Results for crystals of four elements: density, volume per atom and Debye temperature

Calculated values of density, volume per atom and Debye temperature are given below for 7 crystals of four elements. All were obtained with BLYP+D3 in SIESTA 5.4.2.

| crystal | structure | density (g/cm³) | volume per atom (Å³) | elastic Debye temperature (K) |
|---|---|---|---|---|
| Mg3ZnS2O2 | Cmmm | 3.39 | 14.35 | 554.28 |
| CaZn2CdO4 | Amm2 | 4.68 | 15.40 | 244.84 |
| Al2GaAsP2 | I-4m2 | 3.25 | 22.19 | 448.64 |
| Al2GaSb2As | I-4m2 | 4.30 | 28.44 | 302.70 |
| Rb2K2Br2O | I4/mmm | 2.80 | 36.05 | 186.75 |
| Rb2Mg2I3Br3 | P-6m2 | 3.72 | 37.49 | 155.49 |
| Cs2Rb2Br2O | I4/mmm | 3.46 | 42.02 | 147.82 |

The Debye temperature is highest for Mg3ZnS2O2, with 554.28 K, and lowest for Cs2Rb2Br2O, with 147.82 K. Crystals with a larger volume per atom tend to have a lower Debye temperature, though not without exceptions. The tendency does not hold for Al2GaAsP2 compared with CaZn2CdO4. With volume per atom values of 22.19 Å³ and 15.40 Å³, their Debye temperatures are 448.64 K and 244.84 K, so the Debye temperature of Al2GaAsP2 is higher. Averaged over the 3 crystals that contain bromine, the Debye temperature is 163.35 K. For the remaining crystals the average is 387.62 K.